Here we have 12 crystals with the wurtzite structure, and for each one the table lists the mean nearest-neighbour distance, lattice parameter c, Young's modulus and elastic constant C33, which we calculated with SevenNet-0 in SevenNet 0.13.0.

```
crystal,mean nearest-neighbour distance (Å),c (Å),Young's modulus (GPa),C33 (GPa)
CdSe,2.6892,7.183,33.9,67.1
CuO,1.9392,5.327,47.8,160.6
CdO,2.2261,5.855,51.4,109.0
MgSe,2.5978,6.917,51.8,75.3
InP,2.5741,6.856,76.2,87.4
ZnS,2.3605,6.314,79.9,120.0
AlP,2.3819,6.358,85.0,149.7
SiGe,2.4272,6.586,85.3,142.4
AlAs,2.4832,6.666,87.0,125.6
BeSe,2.2478,6.043,94.8,135.3
WN,2.0057,6.461,117.3,644.4
AlN,1.9011,5.015,259.4,325.9
```

The mean nearest-neighbour distance spans from 1.9011 Å for AlN up to 2.6892 Å for CdSe. A crystal with a larger lattice parameter c here usually also has a larger mean nearest-neighbour distance, though it isn't a strict rule. Against the trend, WN has a larger lattice parameter c than ZnS, 6.461 Å against 6.314 Å, and a mean nearest-neighbour distance that is smaller, 2.0057 Å against 2.3605 Å.